## Results on density of states near the Fermi level and distance to the site's neighbours for titanium-doped crystals that contain nitrogen

So far, 6 titanium-doped crystals that contain nitrogen have been calculated with HSE06 in the unnamed plane-wave code, and their density of states near the Fermi level and distance to the site's neighbours are listed in the table.

| crystal | crystal structure | defect | DOS within 0.4 eV of the Fermi level (states/eV per atom) | mean distance to neighbours (Å) |
|---|---|---|---|---|
| MoN | WC type | Ti-doped, cell of 36 atoms | 0.42 | 2.133 |
| WN | WC type | Ti-doped, cell of 36 atoms | 0.41 | 2.154 |
| TaN | WC type | Ti-doped, cell of 36 atoms | 0.16 | 2.216 |
| Hf5N4 | R-3m | Ti-doped, cell of 36 atoms | 0.36 | 2.236 |
| YZrN2 | R-3m | Ti-doped, cell of 28 atoms | 0.20 | 2.240 |
| Zr5C3N2 | R-3m | Ti-doped, cell of 30 atoms | 0.19 | 2.251 |

For density of states near the Fermi level, the range runs from 0.16 states/eV per atom for Ti-doped TaN up to 0.42 states/eV per atom for Ti-doped MoN. With some exceptions, the crystals whose density of states near the Fermi level is higher show a smaller distance to the site's neighbours. Against this trend, Ti-doped YZrN2 has a higher density of states near the Fermi level than Ti-doped TaN (0.20 states/eV per atom and 0.16 states/eV per atom), but its distance to the site's neighbours of 2.240 Å is larger than the 2.216 Å of Ti-doped TaN.